Calculated values of the density of states near the Fermi level and maximum shift of a host atom are reported here for 6 silver vacancies in crystals that contain silver. All calculations used PBEsol as implemented in VASP 6.6.1.

```
crystal   crystal structure                                      defect  DOS within 0.4 eV of the Fermi level (states/eV per atom)  max. shift of a host atom (Å)
KAgMo2C2              P-6m2                Ag vacancy, cell of 23 atoms                                                       0.69                          0.050
ZnAg3            Cu3Au type                Ag vacancy, cell of 31 atoms                                                       0.28                          0.070
MgAg                   R-3m                Ag vacancy, cell of 31 atoms                                                       0.33                          0.073
AlAg                     Pm  Ag vacancy (site 4 of 4), cell of 31 atoms                                                       0.32                          0.086
MgAg3                I4/mmm  Ag vacancy (site 2 of 2), cell of 31 atoms                                                       0.29                          0.091
SrAg2                  Imma                Ag vacancy, cell of 23 atoms                                                       0.41                          0.108
```

Comparing density of states near the Fermi level with maximum shift of a host atom across the table reveals no clear trend. In terms of maximum shift of a host atom, the Ag vacancy in SrAg2 (0.108 Å) and the Ag vacancy in KAgMo2C2 (0.050 Å) mark the two ends of the range.